A worked example: lattice parameter a, minimum optical phonon frequency and maximum zone-centre phonon frequency without LO shift in crystals of the NiAs type that contain antimony

We calculated the lattice parameter a, minimum optical phonon frequency and maximum zone-centre phonon frequency without LO shift of 6 crystals of the NiAs type that contain antimony with PET-OMat-S, running the calculations in UPET 0.3.1. The table gathers the results.

| crystal | a (Å) | min. optical phonon at Γ (cm⁻¹) | max. phonon at Γ, no LO shift (cm⁻¹) |
|---|---|---|---|
| TiSb | 4.1253 | 137.39 | 236.95 |
| CrSb | 3.9962 | 130.84 | 247.85 |
| NiSb | 3.9568 | 129.30 | 254.86 |
| MnSb | 4.1195 | 112.95 | 227.40 |
| TaSb | 4.2799 | 110.88 | 168.63 |
| PdSb | 4.1262 | 77.78 | 180.22 |

Sort the rows by lattice parameter a and the maximum zone-centre phonon frequency without LO shift mostly drops as you go, so a larger lattice parameter a usually means a lower maximum zone-centre phonon frequency without LO shift. Not every pair follows this rule. TiSb has a larger lattice parameter a than MnSb (4.1253 Å against 4.1195 Å), yet its maximum zone-centre phonon frequency without LO shift is higher: 236.95 cm⁻¹ against 227.40 cm⁻¹. The largest lattice parameter a belongs to TaSb (4.2799 Å), the smallest to NiSb (3.9568 Å).